## Crystals that contain sulfur compared by band gap and volume per atom

We calculate the band gap and volume per atom of 8 crystals that contain sulfur. We use PBE+D3 and run the calculations in SIESTA. The table below shows the results. The column of mean atomic mass needs no calculation. The formula determines it.

| crystal | structure | mean atomic mass (u) | band gap (eV) | volume per atom (Å³) |
|---|---|---|---|---|
| Na6AsPS8 | P-4 | 31 | 1.431 | 21.47 |
| GaS | P6_3mc | 51 | 1.583 | 22.25 |
| MgS | P6_3mc | 28 | 3.454 | 23.00 |
| Al2SeS | P-6m2 | 41 | 1.333 | 23.83 |
| BaAg2S2 | P-3m1 | 83 | 1.109 | 23.93 |
| Mg2CdHg2S5 | I-4m2 | 72 | 1.117 | 24.57 |
| Ga8Te3Se3S2 | Pm | 78 | 0.496 | 27.14 |
| In2SeS | P-6m2 | 85 | 0.325 | 28.77 |

At the top of the band gap scale stands MgS, with 3.454 eV. At the bottom stands In2SeS, with 0.325 eV. The band gap and the mean atomic mass tend to move in opposite directions. A larger band gap usually goes with a lower mean atomic mass. An exception is GaS against Na6AsPS8. Its band gap is larger (1.583 eV against 1.431 eV), yet its mean atomic mass is higher (51 u against 31 u). The 3 crystals that contain selenium have a mean band gap of 0.718 eV. The others have a mean of 1.739 eV.